Using SIESTA 5.4.2 with vdW-DF-C09, we calculated the band gaps of 14 crystals of space group R3m. The table summarizes the values. The crystal structures had been relaxed with PBE before these calculations were run. The mean atomic mass column follows from the chemical formula and does not depend on the calculations.

```json
[
  {"crystal": "Ti2MoSi2C5", "mean atomic mass (u)": 30.8, "band gap (eV)": 0.000},
  {"crystal": "TiNbCN", "mean atomic mass (u)": 41.7, "band gap (eV)": 0.000},
  {"crystal": "Al2Ga3As5", "mean atomic mass (u)": 63.8, "band gap (eV)": 0.552},
  {"crystal": "SiC", "mean atomic mass (u)": 20.0, "band gap (eV)": 1.962},
  {"crystal": "NaSc3HgSbAs3", "mean atomic mass (u)": 78.3, "band gap (eV)": 0.332},
  {"crystal": "GeSnTeSe", "mean atomic mass (u)": 99.5, "band gap (eV)": 0.496},
  {"crystal": "BiFeO3", "mean atomic mass (u)": 62.6, "band gap (eV)": 0.652},
  {"crystal": "FeRuO3", "mean atomic mass (u)": 41.0, "band gap (eV)": 0.000},
  {"crystal": "ZrSi3O8", "mean atomic mass (u)": 25.3, "band gap (eV)": 4.646},
  {"crystal": "Cd4Te3Se", "mean atomic mass (u)": 113.9, "band gap (eV)": 0.252},
  {"crystal": "NaSc3HgSb3As", "mean atomic mass (u)": 88.7, "band gap (eV)": 0.345},
  {"crystal": "Li4CuAgSb2", "mean atomic mass (u)": 55.3, "band gap (eV)": 0.418},
  {"crystal": "Mn2CoAgSb2", "mean atomic mass (u)": 86.7, "band gap (eV)": 0.000},
  {"crystal": "Ni3Sn2PCl", "mean atomic mass (u)": 68.6, "band gap (eV)": 0.000}
]
```

Taking the 3 crystals that contain silicon as one group, their mean band gap is 2.203 eV. The remaining crystals have a mean of 0.277 eV. Knowing the mean atomic mass of a crystal in this table says little about its band gap.